## Values of band gap, effective hole mass and effective electron mass for crystals that contain aluminium

This table contains calculated band gap, effective hole mass and effective electron mass for 14 crystals that contain aluminium. Method: PBE. Code: CP2K. Before the calculations reported here, each structure was relaxed using PBEsol. The mean atomic mass is not a calculated result. It follows from the chemical formula.

```json
[
  {"crystal": "AlGaInSb3", "structure": "Cm", "band gap (eV)": 0.347, "hole mass (mₑ)": 0.1, "electron mass (mₑ)": 0.026, "mean atomic mass (u)": 96.13},
  {"crystal": "YSc4Al2N7", "structure": "Cm", "band gap (eV)": 0.431, "hole mass (mₑ)": 0.4, "electron mass (mₑ)": 0.281, "mean atomic mass (u)": 30.05},
  {"crystal": "Al7InSb2As2P4", "structure": "Cm", "band gap (eV)": 0.695, "hole mass (mₑ)": 0.3, "electron mass (mₑ)": 0.218, "mean atomic mass (u)": 51.31},
  {"crystal": "Al4In3As4P3", "structure": "R3m", "band gap (eV)": 0.862, "hole mass (mₑ)": 0.2, "electron mass (mₑ)": 0.090, "mean atomic mass (u)": 60.36},
  {"crystal": "Y3AlGa2In2N8", "structure": "Cm", "band gap (eV)": 1.341, "hole mass (mₑ)": 1.2, "electron mass (mₑ)": 0.193, "mean atomic mass (u)": 48.43},
  {"crystal": "YAlGa2N4", "structure": "Pm", "band gap (eV)": 1.348, "hole mass (mₑ)": 1.7, "electron mass (mₑ)": 0.191, "mean atomic mass (u)": 38.92},
  {"crystal": "AlGa3In2N6", "structure": "P1", "band gap (eV)": 1.388, "hole mass (mₑ)": 0.4, "electron mass (mₑ)": 0.150, "mean atomic mass (u)": 45.82},
  {"crystal": "Al2Ga4AsP5", "structure": "Cm", "band gap (eV)": 1.398, "hole mass (mₑ)": 0.3, "electron mass (mₑ)": 0.159, "mean atomic mass (u)": 46.89},
  {"crystal": "YSc2AlGa4N8", "structure": "I-4m2", "band gap (eV)": 1.756, "hole mass (mₑ)": 1.4, "electron mass (mₑ)": 0.254, "mean atomic mass (u)": 37.30},
  {"crystal": "YScAl2O6", "structure": "I-42m", "band gap (eV)": 3.036, "hole mass (mₑ)": 1.1, "electron mass (mₑ)": 1.055, "mean atomic mass (u)": 28.38},
  {"crystal": "La3YAl4O12", "structure": "Im-3m", "band gap (eV)": 3.218, "hole mass (mₑ)": 0.8, "electron mass (mₑ)": 0.444, "mean atomic mass (u)": 40.28},
  {"crystal": "ScTaNbAlO8", "structure": "P2", "band gap (eV)": 3.303, "hole mass (mₑ)": 1.8, "electron mass (mₑ)": 2.485, "mean atomic mass (u)": 39.48},
  {"crystal": "Al5Ga3N8", "structure": "Cm", "band gap (eV)": 3.356, "hole mass (mₑ)": 0.7, "electron mass (mₑ)": 0.292, "mean atomic mass (u)": 28.51},
  {"crystal": "AlHO2", "structure": "Pnma", "band gap (eV)": 6.001, "hole mass (mₑ)": 2.2, "electron mass (mₑ)": 0.399, "mean atomic mass (u)": 15.00}
]
```

AlHO2 has the largest effective hole mass in the table, 2.2 mₑ. The smallest is that of AlGaInSb3, 0.1 mₑ. The table shows a broad inverse relation between mean atomic mass and effective hole mass: a higher mean atomic mass usually accompanies a smaller effective hole mass. The trend does not hold for Y3AlGa2In2N8 relative to YSc4Al2N7: mean atomic mass 48.43 u against 30.05 u, effective hole mass 1.2 mₑ against 0.4 mₑ. The crystal with the higher mean atomic mass thus has the larger effective hole mass. Comparison of ScTaNbAlO8 with YScAl2O6 gives a further exception. For mean atomic mass, ScTaNbAlO8 gives 39.48 u and YScAl2O6 gives 28.38 u, so ScTaNbAlO8 has the higher mean atomic mass. For effective hole mass, ScTaNbAlO8 gives 1.8 mₑ and YScAl2O6 gives 1.1 mₑ, so the effective hole mass of ScTaNbAlO8 is larger.